Computed maximum zone-centre phonon frequency without LO shift, elastic constant C44, shear modulus and elastic constant C12 of crystals that contain gold

Here are the maximum zone-centre phonon frequency without LO shift, elastic constant C44, shear modulus and elastic constant C12 for 13 crystals that contain gold. All values were calculated with PBEsol, using the unnamed plane-wave code.

<table>
<tr><th>crystal</th><th>structure</th><th>max. phonon at Γ, no LO shift (cm⁻¹)</th><th>C44 (GPa)</th><th>shear modulus (GPa)</th><th>C12 (GPa)</th></tr>
<tr><td>La2CuAu</td><td>P4/mmm</td><td>108.17</td><td>23.4</td><td>19.6</td><td>55</td></tr>
<tr><td>LaAuPb</td><td>P6_3mc</td><td>136.42</td><td>45.0</td><td>35.9</td><td>72</td></tr>
<tr><td>ZnAu</td><td>CsCl type</td><td>143.90</td><td>57.4</td><td>24.4</td><td>139</td></tr>
<tr><td>AuPb</td><td>NiAs type</td><td>145.69</td><td>25.7</td><td>17.5</td><td>67</td></tr>
<tr><td>AgAuSn</td><td>I4/mmm</td><td>148.76</td><td>28.3</td><td>24.8</td><td>94</td></tr>
<tr><td>CoAuSn4</td><td>P4/mmm</td><td>173.55</td><td>18.8</td><td>24.8</td><td>78</td></tr>
<tr><td>BaIn2AuGe</td><td>I4mm</td><td>188.52</td><td>33.8</td><td>25.1</td><td>44</td></tr>
<tr><td>AuRu</td><td>WC type</td><td>209.88</td><td>55.0</td><td>63.7</td><td>227</td></tr>
<tr><td>Cu3Au</td><td>Cu3Au type</td><td>224.33</td><td>80.4</td><td>56.1</td><td>149</td></tr>
<tr><td>InCu2Au</td><td>P3m1</td><td>224.72</td><td>34.5</td><td>24.9</td><td>111</td></tr>
<tr><td>Cu7Au</td><td>Fm-3m</td><td>261.26</td><td>86.6</td><td>58.0</td><td>147</td></tr>
<tr><td>Ni7Au</td><td>Fm-3m</td><td>310.40</td><td>128.0</td><td>92.5</td><td>182</td></tr>
<tr><td>LuAuO2</td><td>P6_3/mmc</td><td>689.01</td><td>10.0</td><td>31.4</td><td>68</td></tr>
</table>

There is a general tendency for the shear modulus and the maximum zone-centre phonon frequency without LO shift to rise together, though not in every case. LaAuPb and CoAuSn4 go against this. The shear modulus of LaAuPb is higher (35.9 GPa against 24.8 GPa), but its maximum zone-centre phonon frequency without LO shift is lower than that of CoAuSn4 (136.42 cm⁻¹ against 173.55 cm⁻¹).

AuRu and LuAuO2 go against the tendency as well: AuRu has the higher shear modulus (63.7 GPa against 31.4 GPa), yet its maximum zone-centre phonon frequency without LO shift of 209.88 cm⁻¹ is lower than the 689.01 cm⁻¹ of LuAuO2. The maximum zone-centre phonon frequency without LO shift ranges from 108.17 cm⁻¹ for La2CuAu to 689.01 cm⁻¹ for LuAuO2.